Listed are 13 films that contain carbon together with their minimum direct gap and ionisation energy. The numbers come from calculations with HSE06@PBE, run in GPAW. Structures were relaxed with PBE first, and the properties were then calculated on those fixed structures with a different method.

\begin{tabular}{lrrrr}
\hline
crystal & crystal structure & film & minimum direct gap (eV) & ionisation energy (eV) \\
\hline
Si5Ge2C(100) & I-4 & 13.2 Å & 0.927 & 5.1 \\
Ga2CS(11-20) & R3m & 5.3 Å & 1.273 & 5.4 \\
Al2CS(11-20) & P3m1 & 5.2 Å & 1.657 & 5.0 \\
Li3LaSeC(11-20) & P3m1 & 8.1 Å & 1.806 & 3.6 \\
SnC(110) & zinc blende & 9.0 Å, H-capped & 2.479 & 5.0 \\
GeC(10-10) & wurtzite & 16.9 Å, H-capped & 3.350 & 4.8 \\
SiC(10-10) & P6\_3mc & 8.0 Å, H-capped & 3.766 & 5.6 \\
NaLiC2(100) & Imm2 & 6.1 Å & 4.495 & 5.9 \\
Na4ZrCO6(100) & C2 & 14.0 Å & 4.596 & 5.7 \\
MgC2(001) & I4/mmm & 5.6 Å & 4.760 & 7.7 \\
Si2CN4(100) & Aea2 & 8.3 Å & 5.113 & 7.4 \\
PbCO3(010) & Pnma & 5.2 Å & 5.472 & 7.9 \\
KCaCO3F(11-20) & P-6m2 & 10.3 Å & 5.655 & 7.1 \\
\hline
\end{tabular}

There is a general tendency for a larger minimum direct gap to go with a higher ionisation energy. Do not expect it to hold for every pair. There are exceptions, GeC(10-10) among them. Its minimum direct gap (3.350 eV) is larger than that of Ga2CS(11-20) (1.273 eV), while its ionisation energy (4.8 eV) is lower than that of Ga2CS(11-20) (5.4 eV). Li3LaSeC(11-20) is another exception. Its minimum direct gap is larger than that of Si5Ge2C(100) (1.806 eV against 0.927 eV), yet its ionisation energy, at 3.6 eV, is lower than the 5.1 eV of Si5Ge2C(100).